This entry covers 12 films that contain copper. Their surface energy and mean nearest-neighbour distance were calculated with PET-OMat-S, using UPET 0.3.1.

| crystal | crystal structure | film | surface energy (J/m²) | mean nearest-neighbour distance (Å) |
|---|---|---|---|---|
| Cu2Sn3(0001) | P6_3/mmc | 12.6 Å | 0.600 | 2.66 |
| CuPt(110) | P4/mmm | 5.9 Å | 1.797 | 2.64 |
| InCu2Sb(11-20) | P-6m2 | 12.6 Å | 0.773 | 2.60 |
| Al2CuIr(110) | Cmme | 10.8 Å | 1.526 | 2.53 |
| AlCu(10-10) | R-3m | 5.6 Å | 1.111 | 2.50 |
| Zn2Cu5(11-20) | R-3m | 6.6 Å | 1.421 | 2.50 |
| CuW(100) | P4/nmm | 6.4 Å | 2.361 | 2.48 |
| NiCu5(010) | C2/m | 7.5 Å | 1.753 | 2.48 |
| ZnNi2Cu(110) | Heusler | 8.0 Å | 1.672 | 2.46 |
| Co2Cu4Ag(100) | C2/m | 5.3 Å | 1.819 | 2.46 |
| Al6Ni2CuPt(11-20) | P3m1 | 8.2 Å | 1.406 | 2.44 |
| NbCu(10-10) | NiAs type | 10.3 Å | 1.087 | 2.41 |

These data show no clear trend of surface energy with mean nearest-neighbour distance. Of all entries, Cu2Sn3(0001) shows the largest mean nearest-neighbour distance (2.66 Å). The smallest mean nearest-neighbour distance belongs to NbCu(10-10) (2.41 Å).